## Calculated estimated Vickers hardness, lattice parameter a and minimum direct gap for crystals of space group Imm2

For 8 crystals of space group Imm2, we calculated the estimated Vickers hardness, lattice parameter a and minimum direct gap with r2SCAN in the unnamed plane-wave code, and the results are listed in the table.

```
crystal   estimated Vickers hardness (GPa)  a (Å)  minimum direct gap (eV)
Ga2InN3                              13.35  3.280                    1.064
Al5AsP3N                              8.44  3.763                    1.586
Ga5AsP3N                              9.04  3.766                    0.873
Ga3AsP2                               8.21  3.906                    1.841
SiGe                                  9.55  3.925                    0.647
Al3As2P                               7.12  3.968                    1.951
In5AsP3N                              5.22  4.093                    0.200
In3As2P                               4.63  4.271                    0.368
```

Compare lattice parameter a and estimated Vickers hardness and you find that the larger the lattice parameter a, the lower the estimated Vickers hardness, in most but not all cases. SiGe and Al5AsP3N run against this: SiGe has the larger lattice parameter a (3.925 Å against 3.763 Å), yet its estimated Vickers hardness is higher (9.55 GPa against 8.44 GPa).

The 3 crystals that contain gallium have a mean estimated Vickers hardness of 10.20 GPa. For the others the mean is 6.99 GPa. Along Al5AsP3N 8.44 GPa, Ga5AsP3N 9.04 GPa, In5AsP3N 5.22 GPa, where one element moves down its group, the estimated Vickers hardness follows no single direction. If we sort the table by estimated Vickers hardness, Ga2InN3 comes out on top with 13.35 GPa and In3As2P at the bottom with 4.63 GPa.